Calculations with WC in FLEUR gave the band gaps of 8 crystals that contain oxygen. The table below shows the results. Structure relaxation was done earlier, with PBE. The mean atomic mass is not a calculated result. It follows from the chemical formula.

```
crystal           structure  band gap (eV)  mean atomic mass (u)
LiInO2             I4_1/amd           1.70                  38.4
BiSbO4                 Cmmm           0.80                  65.8
ZrHfO4                   Pc           3.73                  55.6
Ba2TaRuO6            P4/mmm           0.00                  65.3
La2TeO2              I4/mmm           1.97                  87.5
HfPbO3     cubic perovskite           2.32                  86.7
BaZrO3     cubic perovskite           3.11                  55.3
HfTiO4                P-4m2           2.34                  48.4
```

In this table, the band gap and the mean atomic mass show no clear relation. With a band gap of 2.32 eV, HfPbO3 is close to HfTiO4 at 2.34 eV. Yet the mean atomic mass of HfPbO3 is 86.7 u, against 48.4 u for HfTiO4. WC usually gives band gaps that are smaller than those found by measurement.